# Table of minimum direct gap and ionisation energy for a set of sheets that contain iodine

Listed below are the minimum direct gap and ionisation energy of 12 sheets that contain iodine. All values are calculated, with LDA as the method and GPAW as the program. The structures used here were relaxed beforehand with PBE+D3(BJ).

```
crystal                           form  minimum direct gap (eV)  ionisation energy (eV)
YBiI6                         2 layers                      2.9                    6.65
MgI2                          2 layers                      3.8                    6.64
BiSbI6                    single layer                      2.4                    6.45
CdI2       parallel, I over a deeper I                      2.5                    6.33
PbI2                      single layer                      2.8                    6.29
SnPb3I8                       2 layers                      2.1                    6.20
CdPbI4                        2 layers                      2.5                    6.12
MgHgI4                    single layer                      1.9                    6.08
BiSbSe2I2                     2 layers                      1.3                    6.00
Sb2SeSI2                      2 layers                      1.3                    5.97
TeI                       single layer                      0.6                    5.30
NbI2O                     single layer                      0.7                    5.27
```

The highest ionisation energy in the table belongs to YBiI6 (6.65 eV), the lowest to NbI2O (5.27 eV). A larger minimum direct gap is, for the most part, accompanied by a higher ionisation energy. The comparison of PbI2 with BiSbI6 runs against this tendency. Although the minimum direct gap of PbI2 is larger, at 2.8 eV compared with 2.4 eV, its ionisation energy of 6.29 eV is lower than the 6.45 eV of BiSbI6.